PySCF was used with PBEsol to calculate surface energy and work function. The calculations cover 6 films that contain palladium. The table below gives the results.

| crystal | crystal structure | film | surface energy (J/m²) | work function (eV) |
|---|---|---|---|---|
| PdPt(101) | P4/mmm | 13.5 Å | 1.9 | 5.6 |
| PdPtSiGe(100) | Pmn2_1 | 7.2 Å | 1.6 | 4.7 |
| PdBi(11-20) | NiAs type | 8.5 Å | 0.8 | 4.4 |
| PdSi(010) | Pnma | 5.1 Å | 1.6 | 4.6 |
| PdPtTe4(010) | P2_1/c | 9.9 Å | 0.5 | 4.6 |
| PdSnS(010) | Pca2_1 | 18.3 Å | 1.1 | 4.1 |

For PdPt(101), the work function is 5.6 eV. No other crystal in the table reaches this value. At the other end, PdSnS(010) has the smallest work function, 4.1 eV. Sorting by work function gives a rough picture of the surface energy. Crystals with a larger work function mostly also have a higher surface energy. Compare PdPtTe4(010) with PdSnS(010). The work function is 4.6 eV for PdPtTe4(010) and 4.1 eV for PdSnS(010), so it is larger for PdPtTe4(010). The surface energy is 0.5 J/m² for PdPtTe4(010) and 1.1 J/m² for PdSnS(010), which is lower for PdPtTe4(010).